### Comparing density of states near the Fermi level and work function across films with (010) faces that contain nitrogen

We calculated density of states near the Fermi level and work function for 6 films with (010) faces that contain nitrogen. The method was r2SCAN+rVV10 and the program was VASP. The results are collected in the table below. A different method, r2SCAN, was used to relax the structures first.

<table>
<tr><th>crystal</th><th>crystal structure</th><th>film</th><th>DOS within 0.2 eV of the Fermi level (states/eV per atom)</th><th>work function (eV)</th></tr>
<tr><td>Ta2NbCN2(010)</td><td>Amm2</td><td>18.3 Å</td><td>0.32</td><td>4.6</td></tr>
<tr><td>ZrHfN2(010)</td><td>C2/m</td><td>7.9 Å</td><td>0.52</td><td>4.1</td></tr>
<tr><td>HfTi2CN2(010)</td><td>Immm</td><td>8.8 Å</td><td>0.31</td><td>2.9</td></tr>
<tr><td>HfTiCrN3(010)</td><td>Imm2</td><td>8.6 Å</td><td>0.22</td><td>2.9</td></tr>
<tr><td>Zr2NbCN2(010)</td><td>Imm2</td><td>9.1 Å</td><td>0.34</td><td>2.7</td></tr>
<tr><td>HfTiN2(010)</td><td>Pmmn</td><td>8.7 Å</td><td>0.42</td><td>2.3</td></tr>
</table>

ZrHfN2(010) has the highest density of states near the Fermi level in the table, 0.52 states/eV per atom. At the other end, HfTiCrN3(010) has the lowest density of states near the Fermi level, 0.22 states/eV per atom. Put the work function column next to the density of states near the Fermi level column and no pattern appears. In this set there is no clear link between them.